We calculated the longitudinal speed of sound, formation energy and Debye temperature of 19 crystals that contain bismuth with PBEsol, using VASP 6.6.1, and collected the results in the table below.

<table>
<tr><th>crystal</th><th>longitudinal speed of sound (km/s)</th><th>formation energy (eV/atom)</th><th>elastic Debye temperature (K)</th></tr>
<tr><td>ScAl2BiO6 (R3)</td><td>6.8</td><td>−2.747</td><td>585.45</td></tr>
<tr><td>Al3BiO6 (C2)</td><td>5.0</td><td>−2.517</td><td>373.26</td></tr>
<tr><td>NaTi2BiO6 (P4/mmm)</td><td>7.1</td><td>−2.491</td><td>562.42</td></tr>
<tr><td>NaTi2BiO6 (Fm-3m)</td><td>7.2</td><td>−2.451</td><td>582.24</td></tr>
<tr><td>TiPbBi2O6 (R3)</td><td>3.6</td><td>−1.770</td><td>196.18</td></tr>
<tr><td>Li7BiO6 (R3)</td><td>6.0</td><td>−1.744</td><td>535.40</td></tr>
<tr><td>Ca3BiN (Pm-3m)</td><td>5.0</td><td>−1.118</td><td>367.53</td></tr>
<tr><td>Y4Bi3As (Pm-3m)</td><td>3.9</td><td>−1.058</td><td>240.81</td></tr>
<tr><td>Sc4BiSb3 (Pm-3m)</td><td>4.3</td><td>−0.911</td><td>270.11</td></tr>
<tr><td>BaCaLi2Bi2 (P-3m1)</td><td>3.4</td><td>−0.874</td><td>227.47</td></tr>
<tr><td>Y3ScNi4Bi4 (P-43m)</td><td>4.3</td><td>−0.715</td><td>297.44</td></tr>
<tr><td>Li9BiSb2 (Immm)</td><td>4.1</td><td>−0.625</td><td>321.07</td></tr>
<tr><td>Na6BiSb (P-6m2)</td><td>3.3</td><td>−0.402</td><td>203.46</td></tr>
<tr><td>InCdBiTe (R3m)</td><td>3.0</td><td>−0.138</td><td>151.77</td></tr>
<tr><td>AgBiTe2 (R-3m)</td><td>3.2</td><td>−0.137</td><td>171.52</td></tr>
<tr><td>PtBi2 (I4/mmm)</td><td>2.5</td><td>−0.125</td><td>132.12</td></tr>
<tr><td>NbRuBi (half-Heusler)</td><td>4.6</td><td>−0.053</td><td>268.97</td></tr>
<tr><td>RuBi2 (Pnnm)</td><td>3.9</td><td>0.103</td><td>254.29</td></tr>
<tr><td>B3BiSbAs (P3m1)</td><td>5.5</td><td>0.467</td><td>438.86</td></tr>
</table>

The highest Debye temperature in the table was found for ScAl2BiO6, at 585.45 K, and the lowest for PtBi2, at 132.12 K. In general, a higher Debye temperature went together with a higher longitudinal speed of sound, although not in every case. The tendency did not hold for Li9BiSb2 compared with NbRuBi: with a higher Debye temperature (321.07 K against 268.97 K), Li9BiSb2 had a lower longitudinal speed of sound, 4.1 km/s against 4.6 km/s. The 6 crystals that contain oxygen had a mean Debye temperature of 472.49 K, compared with 257.34 K for the others.

Calculations of this kind did not establish whether all of these crystals can be made, and some exist only on paper.